How crystals with the fluorite structure compare in lattice parameter a and density

None of the numbers below were measured. The lattice parameter a and density of these 8 crystals with the fluorite structure were calculated with r2SCAN in GPAW. Mean atomic masses need no calculations of this kind, since the formula fixes them.

\begin{tabular}{lrrr}
\hline
crystal & a (Å) & mean atomic mass (u) & density (g/cm³) \\
\hline
YH2 & 5.19 & 30.31 & 4.3 \\
CdF2 & 5.39 & 50.14 & 6.4 \\
RuSi2 & 5.65 & 52.41 & 5.8 \\
NiCu2 & 5.42 & 61.93 & 7.7 \\
BaCl2 & 7.35 & 69.41 & 3.5 \\
HgF2 & 5.56 & 79.53 & 9.2 \\
NiRu2 & 5.56 & 86.94 & 10.1 \\
PtW2 & 6.05 & 187.59 & 16.9 \\
\hline
\end{tabular}

Crystals with a higher mean atomic mass tend to have a larger lattice parameter a as well, though not in every case. NiRu2 and BaCl2 go against this trend. NiRu2 has the higher mean atomic mass (86.94 u against 69.41 u), yet its lattice parameter a is smaller, at 5.56 Å against 7.35 Å. No crystal in the table exceeds the lattice parameter a of BaCl2, at 7.35 Å, and none falls below that of YH2, at 5.19 Å.